### Crystals that contain nickel: bulk modulus and Debye temperature

The table below lists the bulk modulus and Debye temperature of 15 crystals that contain nickel, calculated with CHGNet 0.3.0 in the chgnet package. We did not compute the mean atomic mass. It was obtained from the chemical formula.

| crystal | structure | bulk modulus (GPa) | elastic Debye temperature (K) | mean atomic mass (u) |
|---|---|---|---|---|
| ScNiSb | half-Heusler | 75.40 | 136 | 75 |
| ScNiBi | half-Heusler | 90.08 | 156 | 104 |
| Ba4FeNiO8 | Pc | 45.10 | 221 | 57 |
| MnNiSb | half-Heusler | 88.69 | 236 | 78 |
| K2NiF6 | Fm-3m | 23.04 | 248 | 28 |
| CdNiO2 | R-3m | 117.63 | 255 | 51 |
| Ni3Sb | Cu3Au type | 195.77 | 286 | 74 |
| Ni3Ge | Cu3Au type | 183.32 | 289 | 62 |
| ZnCdNi4O8 | I-4m2 | 107.35 | 325 | 39 |
| NiCu5O8 | R-3m | 143.00 | 341 | 36 |
| La2NiSnO6 | P2_1/c | 115.25 | 351 | 55 |
| Ni3Si | Cu3Au type | 216.83 | 367 | 51 |
| Ti2CdNiO6 | R3 | 128.78 | 427 | 36 |
| Ti2FeNiO6 | R3 | 134.60 | 463 | 31 |
| MgTi2NiO6 | R3 | 143.54 | 555 | 27 |

The bulk modulus ranged from 23.04 GPa for K2NiF6 to 216.83 GPa for Ni3Si. As a tendency, a higher bulk modulus went with a higher Debye temperature in this table.

Comparing Ni3Sb with Ti2CdNiO6 gave an exception. Ni3Sb had a higher bulk modulus, 195.77 GPa against 128.78 GPa, and still a Debye temperature that was lower, 286 K against 427 K. ScNiBi and K2NiF6 also went against the trend: ScNiBi had the higher bulk modulus (90.08 GPa against 23.04 GPa), yet its Debye temperature was lower than that of K2NiF6 (156 K against 248 K). NiCu5O8 and MgTi2NiO6 had nearly the same bulk modulus (143.00 GPa and 143.54 GPa) but clearly different Debye temperatures (341 K and 555 K).